We calculated the band gap on the k-point mesh, formation energy and net spin moment per atom for 12 crystals of three elements using PBE+U in VASP, and the results are gathered in the table. A gap below 0.1 eV counts as zero.

| crystal | gap on the k-point mesh (eV) | formation energy (eV/atom) | net moment per atom (μB) |
|---|---|---|---|
| EuOs4P12 (Im-3) | 0.00 | −0.56 | 0.4 |
| EuAl4Rh (Pmma) | 0.00 | −0.59 | 0.0 |
| Eu5Al2Ru3 (I2_13) | 0.00 | −0.01 | 3.5 |
| Gd2Ga10Pd (I4/mmm) | 0.00 | −0.41 | 0.0 |
| Gd2Ga12Pd (P4/nbm) | 0.00 | −0.38 | 0.0 |
| Eu3Mg3Sb4 (I-43d) | 0.59 | −0.62 | 0.0 |
| VCu4O4 (P-1) | 0.77 | −1.17 | 0.1 |
| Mn2Tl14O9 (P3) | 1.14 | −0.92 | 0.0 |
| V2TlO5 (Pmn2_1) | 1.42 | −2.18 | 0.1 |
| Lu3NiO6 (Cmc2_1) | 1.54 | −3.28 | 0.3 |
| Sr3CrO5 (I4/mcm) | 1.56 | −2.81 | 0.2 |
| Na2CoF5 (C2/c) | 2.17 | −2.66 | 0.0 |

As a rough rule in this set, the higher the formation energy, the smaller the band gap on the k-point mesh, with some pairs breaking the pattern. The trend does not hold for Na2CoF5 compared with Lu3NiO6. Although Na2CoF5 has the higher formation energy, −2.66 eV/atom against −3.28 eV/atom, its band gap on the k-point mesh of 2.17 eV is larger than the 1.54 eV of Lu3NiO6. Averaged over the 4 crystals that contain europium, the band gap on the k-point mesh is 0.15 eV, compared with 1.07 eV for the rest.